For 7 crystals that contain aluminium, we calculated the Young's modulus, elastic constant C33 and elastic constant C11 with PET-OMat-S, using UPET. The results are given below.

| crystal | Young's modulus (GPa) | C33 (GPa) | C11 (GPa) |
|---|---|---|---|
| Al2GaAs3 (I-4m2) | 98.68 | 101 | 124.1 |
| ZnAl3Ni4 (P4/mmm) | 156.02 | 185 | 181.0 |
| Mn6AlSn (P-6m2) | 139.01 | 190 | 167.1 |
| Al5Cu3Pt2 (P4/mmm) | 79.01 | 211 | 137.6 |
| AlNi6Au (P4/mmm) | 187.34 | 235 | 234.3 |
| Al4Ni3Pt (R3) | 207.48 | 269 | 260.6 |
| Ti2AlN3 (P-3m1) | 431.32 | 530 | 490.4 |

Crystals with a higher elastic constant C11 tend to have a higher elastic constant C33 as well. ZnAl3Ni4 departs from this trend. Its elastic constant C11 is higher than that of Al5Cu3Pt2 (181.0 GPa against 137.6 GPa), yet its elastic constant C33 is lower (185 GPa against 211 GPa). The elastic constant C33 is highest for Ti2AlN3 (530 GPa) and lowest for Al2GaAs3 (101 GPa).